Mean nearest-neighbour distance, density of states near the Fermi level and density of crystals that contain sulfur

For 7 crystals that contain sulfur we compute the mean nearest-neighbour distance, density of states near the Fermi level and density with PBEsol, using GPAW 26.7.0, and collect the results in the table below. Unlike the other columns, the mean atomic mass requires no calculation, since the formula determines it.

```
crystal                    mean nearest-neighbour distance (Å)  DOS within 0.2 eV of the Fermi level (states/eV per atom)  density (g/cm³)  mean atomic mass (u)
ScFeS3 (cubic perovskite)                                2.395                                                      0.940             3.78                  39.4
NbInS4 (R-3m)                                            2.548                                                      0.477             4.71                  56.0
Mg3Ag2P2S (P4/mmm)                                       2.631                                                      0.375             4.50                  47.8
SnS (WC type)                                            2.874                                                      0.262             5.42                  75.4
AlAuSeS (Pmn2_1)                                         2.467                                                      0.192             7.22                  83.7
Cd4TeSeS2 (C2/m)                                         2.718                                                      0.171             6.79                  90.0
CdPb2SeS2 (I4/mmm)                                       2.777                                                      0.029             7.57                 111.7
```

For the density of states near the Fermi level, ScFeS3 marks the upper end of the table at 0.940 states/eV per atom, and CdPb2SeS2 marks the lower end at 0.029 states/eV per atom. The table shows a general tendency for the mean atomic mass to drop as the density of states near the Fermi level grows.

Compare NbInS4 with Mg3Ag2P2S. The density of states near the Fermi level of NbInS4 is higher (0.477 states/eV per atom against 0.375 states/eV per atom), while its mean atomic mass is higher (56.0 u against 47.8 u). If we separate the 3 crystals that contain selenium from the rest, their mean density of states near the Fermi level is 0.131 states/eV per atom, against 0.513 states/eV per atom for the remainder.